## Lattice parameter a and density of crystals of space group P-4m2 that contain arsenic

The table lists the lattice parameter a and density of 10 crystals of space group P-4m2 that contain arsenic, calculated with SCAN in VASP. The mean atomic mass column follows directly from each formula.

| crystal | mean atomic mass (u) | a (Å) | density (g/cm³) |
|---|---|---|---|
| Al2SbAs | 63 | 4.19 | 4.01 |
| GaAlAs2 | 62 | 4.01 | 4.50 |
| AlGaIn2As4 | 78 | 4.16 | 5.13 |
| Ga3InAs4 | 78 | 4.08 | 5.39 |
| Ga2SbAs | 84 | 4.18 | 5.42 |
| GaInAs2 | 84 | 4.16 | 5.45 |
| GaIn5As6 | 91 | 4.26 | 5.54 |
| In2SbAs | 107 | 4.45 | 5.64 |
| B2SbAs | 55 | 3.54 | 5.72 |
| B2BiAs | 76 | 3.61 | 7.49 |

Of all entries, In2SbAs has the largest lattice parameter a, at 4.45 Å, and B2SbAs the smallest, at 3.54 Å. Lattice parameter a and mean atomic mass tend to rise together in this table. Compare Al2SbAs with AlGaIn2As4: lattice parameter a 4.19 Å against 4.16 Å, mean atomic mass 63 u against 78 u. The lattice parameter a of Al2SbAs is larger, yet its mean atomic mass is lower. Al2SbAs and Ga2SbAs have nearly the same lattice parameter a (4.19 Å and 4.18 Å) but clearly different mean atomic mass (63 u and 84 u).